These are calculated values, not measured ones: minimum direct gaps for 8 crystals that contain zirconium, computed with WC using GPAW 26.7.0. The crystal structures were relaxed with r2SCAN beforehand, and these calculations use those geometries. The mean atomic mass follows from the formula alone and was not computed.

| crystal | minimum direct gap (eV) | mean atomic mass (u) |
|---|---|---|
| ZrHfO4 (Pc) | 4.1 | 55.62 |
| CaZr2PbO6 (I-42m) | 3.3 | 52.57 |
| Ba3SrZr2O8 (Amm2) | 3.1 | 57.86 |
| ZrHfGe2O6 (Amm2) | 3.0 | 51.10 |
| ZrTiO4 (P2_1) | 2.7 | 33.85 |
| ZrTiGe2O6 (P4mm) | 2.5 | 38.03 |
| Ba2ZrTiO6 (Fm-3m) | 2.3 | 50.97 |
| ZrSi2N4 (P2_1/m) | 1.9 | 29.06 |

The minimum direct gap ranges from 1.9 eV for ZrSi2N4 up to 4.1 eV for ZrHfO4. There is a tendency for the minimum direct gap to be larger where the mean atomic mass is higher. Ba2ZrTiO6 and ZrTiO4 go against this: the mean atomic mass of Ba2ZrTiO6 is higher (50.97 u against 33.85 u), yet its minimum direct gap is smaller (2.3 eV against 2.7 eV).

These results do not establish that all the crystals can be made, and some of them have only been described on paper.